We report here the mean nearest-neighbour distance, formation energy and density of states near the Fermi level of 14 crystals of space group P3m1, as calculated at the AM05 level in SIESTA.

| crystal | mean nearest-neighbour distance (Å) | formation energy (eV/atom) | DOS within 0.2 eV of the Fermi level (states/eV per atom) |
|---|---|---|---|
| AlWN2 | 1.8957 | -0.7559 | 0.66 |
| AlMoN2 | 1.9070 | -0.7764 | 0.73 |
| Ni2NCl | 1.9090 | 0.0160 | 0.80 |
| MoSiC2 | 1.9198 | 0.1996 | 0.43 |
| Mn2NCl | 1.9500 | -0.4802 | 0.80 |
| Cu2NCl | 1.9923 | 0.2274 | 0.89 |
| TaVN | 2.0508 | -1.0721 | 0.46 |
| Ga3InAsN3 | 2.0526 | -0.2135 | 0.12 |
| TaWN | 2.1315 | -0.5456 | 0.56 |
| TaNbN | 2.1522 | -1.0436 | 0.39 |
| NbWCN | 2.1959 | -0.5719 | 0.25 |
| CdCuS2 | 2.3336 | -0.2492 | 0.55 |
| MgGeAs2 | 2.4741 | -0.1014 | 0.23 |
| LiMgGa2Ge2 | 2.6946 | -0.1519 | 0.29 |

Of the crystals considered, Cu2NCl has the highest density of states near the Fermi level, at 0.89 states/eV per atom, whereas Ga3InAsN3, at 0.12 states/eV per atom, has the lowest. Broadly speaking, the density of states near the Fermi level and the mean nearest-neighbour distance move in opposite directions: where the former is higher, the latter is usually smaller. Cu2NCl and AlWN2 depart from this pattern: with 0.89 states/eV per atom against 0.66 states/eV per atom, Cu2NCl has the higher density of states near the Fermi level, yet its mean nearest-neighbour distance of 1.9923 Å is larger than the 1.8957 Å found for AlWN2. Crystals that contain chlorine, of which there are 3, show a mean density of states near the Fermi level of 0.83 states/eV per atom, against 0.42 states/eV per atom for the rest of the table.